Point defects in crystals that contain silver: calculated maximum atomic spin moment, change in volume per atom and distance to the site's neighbours

Here we present maximum atomic spin moment, change in volume per atom and distance to the site's neighbours for 6 point defects in crystals that contain silver, all calculated with PBE in VASP.

```
crystal   crystal structure                                                                defect  max. spin moment of an atom (μB)  change in volume (%)  mean distance to neighbours (Å)
CuAgS                  Cmcm   Mn-doped, +1.5% biaxial strain in the (001) plane, cell of 24 atoms                             3.659                 2.323                           2.3682
Ag3AsS3                 R3c                                                                25% Si                             0.215                 0.207                           2.1716
Zn5Ni4Ag             P4/mmm                                                                25% Fe                             2.388                 1.018                           2.6483
EuAgAs             P6_3/mmc                                                                25% Sn                             6.562                 3.820                           2.6566
YAgO2              P6_3/mmc  Mg-doped, +1.2% biaxial strain in the (0001) plane, cell of 32 atoms                             0.052                -0.131                           1.9433
Ag                      fcc                                                              12.5% Fe                             3.025                -2.787                           2.9042
```

The distance to the site's neighbours is largest for Ag with 12.5% Fe (2.9042 Å) and smallest for Mg-doped YAgO2 (1.9433 Å). As a general tendency, the distance to the site's neighbours is larger in crystals whose maximum atomic spin moment is larger. Compare Mn-doped CuAgS and Zn5Ni4Ag with 25% Fe: the maximum atomic spin moment is larger for Mn-doped CuAgS (3.659 μB against 2.388 μB), while the distance to the site's neighbours of Mn-doped CuAgS is smaller (2.3682 Å against 2.6483 Å).